We calculated the density of states near the Fermi level and work function for 6 films that contain rubidium with WC in SIESTA. The results are given in the table. All crystal structures had been relaxed beforehand with PBEsol.

```
crystal	crystal structure	film	DOS within 0.2 eV of the Fermi level (states/eV per atom)	work function (eV)
RbKSbCl6(111)	–	12 Å, K at the surface	0.37	5.3
RbZrFeAs2(100)	I-4m2	8.4 Å	0.55	3.1
CsRbSbCl6(111)	–	12 Å, Cs at the surface	0.38	4.9
Rb2OsBr6(111)	Fm-3m	6.0 Å	0.61	4.8
Rb2SbCl6(111)	–	12 Å, Rb at the surface	0.37	5.1
RbNaSbCl6(111)	–	12 Å, Na at the surface	0.37	5.7
```

On the whole, the work function was smaller where the density of states near the Fermi level was higher. Comparing Rb2OsBr6(111) with RbZrFeAs2(100) gave a counterexample. The density of states near the Fermi level of Rb2OsBr6(111), 0.61 states/eV per atom, was higher than that of RbZrFeAs2(100), 0.55 states/eV per atom, whereas its work function, 4.8 eV, was larger than the 3.1 eV found for RbZrFeAs2(100). Of all entries, RbNaSbCl6(111) had the largest work function (5.7 eV) and RbZrFeAs2(100) the smallest work function (3.1 eV).